The table below lists the density of states near the Fermi level and maximum atomic spin moment of 8 point defects in crystals that contain nickel. All values were calculated with PW91 in SIESTA 5.4.2. These calculations did not relax the structures themselves. The structures had already been relaxed with PBE.

```
crystal     crystal structure                                            defect  DOS within 0.4 eV of the Fermi level (states/eV per atom)  max. spin moment of an atom (μB)
Ni3Si              Cu3Au type                                          8.33% Co                                                       0.64                               0.5
NiS                 rock salt                        Cu-doped, cell of 28 atoms                                                       0.64                               0.4
ScNi2Si2               I4/mmm                                            10% Co                                                       0.66                               0.4
Ni4CuAgSn2               R-3m  25% Co, +1.6% biaxial strain in the (0001) plane                                                       0.73                               1.0
Fe3Ni2                 P4/mmm                                            25% Pt                                                       0.79                               2.8
Fe2Ni5                   Immm                                            20% Co                                                       0.92                               2.7
FeNi4Ru3                 R-3m                                            25% Co                                                       1.32                               2.8
Ni3Pt              Cu3Au type                        Ag-doped, cell of 32 atoms                                                       1.48                               0.7
```

There is a tendency in the table: where the density of states near the Fermi level is higher, the maximum atomic spin moment is usually larger as well. It is a tendency, not a strict law, so some crystals may not follow it. One exception is given by Ag-doped Ni3Pt and Fe3Ni2 with 25% Pt, with values of density of states near the Fermi level of 1.48 states/eV per atom and 0.79 states/eV per atom and values of maximum atomic spin moment of 0.7 μB and 2.8 μB. Here the crystal with the higher density of states near the Fermi level, Ag-doped Ni3Pt, has the smaller maximum atomic spin moment. The 3 crystals that contain iron have a mean maximum atomic spin moment of 2.8 μB, while the rest have a mean of 0.6 μB.